### Computed minimum direct gaps across crystals that contain caesium

This brief covers 13 crystals that contain caesium. Their minimum direct gaps were calculated with r2SCAN, run in the unnamed code. All structures were relaxed with PBE before these calculations. The mean atomic mass is fixed by the formula and does not depend on the calculations.

```
crystal       structure  minimum direct gap (eV)  mean atomic mass (u)
CsBi             P2_1/c                     0.49                170.94
Cs2SnI6           Fm-3m                     0.51                127.33
Cs4NbBiCl12        R-3m                     0.77                 69.94
Cs3La3Si2I4          Cc                     0.79                114.94
Cs4TaBiCl12        R-3m                     1.36                 74.83
Cs2LaYZn2Te6       C2/m                     1.91                115.83
CsK5S6             Amm2                     2.00                 43.40
Cs2SnCl6          Fm-3m                     3.12                 66.36
CsAlBrF2           Imm2                     3.23                 55.56
CsGaBrF2           Imm2                     3.64                 64.11
CsInBrF2           Imm2                     3.64                 73.13
CsLiCdF4         P4/mmm                     4.54                 46.89
CsLiZnF4         P4/mmm                     5.68                 40.17
```

CsLiZnF4 has the largest minimum direct gap (5.68 eV), while CsBi has the smallest minimum direct gap (0.49 eV). Where the mean atomic mass is higher, the minimum direct gap is mostly smaller. CsInBrF2 and CsK5S6 run against this: CsInBrF2 has the higher mean atomic mass (73.13 u against 43.40 u), yet its minimum direct gap is larger, 3.64 eV against 2.00 eV.